Calculated formation energy, volume per atom and density for crystals of space group P6_3mc

Calculated formation energy, volume per atom and density of 9 crystals of space group P6_3mc (PBEsol, VASP 6.6.1). The mean atomic mass is not calculated but follows from the formula.

| crystal | mean atomic mass (u) | formation energy (eV/atom) | volume per atom (Å³) | density (g/cm³) |
|---|---|---|---|---|
| TaNbCr4 | 80 | -0.06 | 13.468 | 9.901 |
| TiTaC2 | 63 | -0.24 | 12.015 | 8.736 |
| ZnTlGe | 114 | 0.23 | 24.560 | 7.716 |
| SrReO3 | 64 | -1.95 | 14.260 | 7.495 |
| BaNiO3 | 49 | -1.81 | 12.947 | 6.259 |
| AlGa2N3 | 35 | -0.92 | 11.066 | 5.213 |
| SiGe3 | 61 | 0.01 | 21.935 | 4.655 |
| Sc5C3N | 31 | -0.66 | 15.257 | 3.324 |
| Al4AsP3 | 34 | -0.53 | 21.045 | 2.720 |

Where the density is higher, the mean atomic mass is mostly higher as well. Compared with ZnTlGe, TaNbCr4 has the higher density (9.901 g/cm³ against 7.716 g/cm³), yet its mean atomic mass of 80 u is lower than the 114 u of ZnTlGe. ZnTlGe has heavier atoms yet is less dense than TaNbCr4, because they take up more room: 24.560 Å³ per atom against 13.468 Å³. The highest density belongs to TaNbCr4, at 9.901 g/cm³. The lowest density belongs to Al4AsP3, at 2.720 g/cm³.